**Calculated minimum optical phonon frequency and density for crystals of space group P-6m2 that contain sulfur**

These 7 crystals of space group P-6m2 that contain sulfur are listed with their minimum optical phonon frequency and density, which we calculated with PBEsol in VASP.

| crystal | min. optical phonon at Γ (cm⁻¹) | density (g/cm³) |
|---|---|---|
| LiScS2 | 125.8 | 2.4 |
| Ca3SeS2 | 105.1 | 3.1 |
| Ca2SeS | 99.7 | 2.7 |
| Ni2SeS | 96.3 | 6.9 |
| Co2SeS | 91.9 | 7.4 |
| Cd2SeS | 60.6 | 6.5 |
| Pt2SeS | 40.3 | 12.0 |

Looking at density, the range runs from 2.4 g/cm³ for LiScS2 up to 12.0 g/cm³ for Pt2SeS. On the whole, the crystals with a higher density are the ones with a lower minimum optical phonon frequency. Ca3SeS2 breaks this: its density is higher than that of Ca2SeS, 3.1 g/cm³ against 2.7 g/cm³, yet its minimum optical phonon frequency is higher, 105.1 cm⁻¹ against 99.7 cm⁻¹.